**Computed density, formation energy and volume per atom for crystals that contain zinc**

The density, formation energy and volume per atom of 8 crystals that contain zinc are given below. Each value is a calculated result. The calculations used PBE in GPAW.

\begin{tabular}{lrrrr}
\hline
crystal & structure & density (g/cm³) & formation energy (eV/atom) & volume per atom (Å³) \\
\hline
Y2ZnCu & Heusler & 5.8 & -0.300 & 22.0 \\
Zr2ZnPt & P4mm & 9.8 & -0.565 & 18.8 \\
MgZnGaCuS4 & I-4 & 3.6 & -0.847 & 20.5 \\
Zn3TeO2 & Imm2 & 5.9 & -0.905 & 16.6 \\
Mg3ZnS4 & Cmmm & 3.2 & -1.204 & 17.6 \\
ZnIn2GeO6 & R-3 & 6.7 & -1.454 & 11.6 \\
Zn2SiSnO6 & R3 & 6.1 & -1.724 & 10.2 \\
YZnAsO & P4/nmm & 5.8 & -1.830 & 17.5 \\
\hline
\end{tabular}

Crystals with a higher formation energy mostly have a larger volume per atom as well. This is a tendency, not a strict rule. An exception: ZnIn2GeO6 has a formation energy of -1.454 eV/atom, above the -1.830 eV/atom of YZnAsO. Its volume per atom, 11.6 Å³, is smaller than the 17.5 Å³ of YZnAsO. Split the table by whether the crystals contain oxygen. The 4 that do have a mean volume per atom of 14.0 Å³. The rest have 19.7 Å³.